# Films that contain arsenic: surface energy and mean nearest-neighbour distance

Given: the surface energy and mean nearest-neighbour distance of 12 films that contain arsenic, as calculated with PET-OMAD-S in UPET.

| crystal | crystal structure | film | surface energy (J/m²) | mean nearest-neighbour distance (Å) |
|---|---|---|---|---|
| Al6Sb3AsP2(010) | Cm | 12.4 Å | 0.62 | 2.444 |
| AlGa2SbAs2(100) | Imm2 | 8.4 Å | 0.61 | 2.483 |
| MgBe2As2(11-20) | P-3m1 | 11.3 Å | 0.83 | 2.337 |
| CdSnAsP(11-20) | R3m | 4.2 Å | 0.40 | 2.512 |
| ZrCuSiAs(100) | P4/nmm | 5.5 Å | 1.78 | 2.500 |
| AlBAs2(11-20) | R3m | 9.1 Å | 0.61 | 2.150 |
| SrMg2As2(10-11) | P-3m1 | 16.9 Å | 0.51 | 2.746 |
| Al2InSbAs2(100) | Imm2 | 8.4 Å | 0.59 | 2.512 |
| Ga2In3As2P3(100) | Imm2 | 8.3 Å | 0.64 | 2.463 |
| Ga2SbAs(11-20) | R3m | 8.3 Å | 0.52 | 2.495 |
| Mg2AsI(11-20) | R3m | 8.8 Å | 0.27 | 2.592 |
| In4SbAsP2(010) | Cm | 4.4 Å | 0.47 | 2.553 |

As a tendency, the mean nearest-neighbour distance is smaller where the surface energy is higher. The tendency does not hold for ZrCuSiAs(100) against AlBAs2(11-20). With a surface energy of 1.78 J/m² against 0.61 J/m², ZrCuSiAs(100) still has a mean nearest-neighbour distance of 2.500 Å, which is larger than the 2.150 Å of AlBAs2(11-20). The surface energy ranges from 0.27 J/m² for Mg2AsI(11-20) to 1.78 J/m² for ZrCuSiAs(100).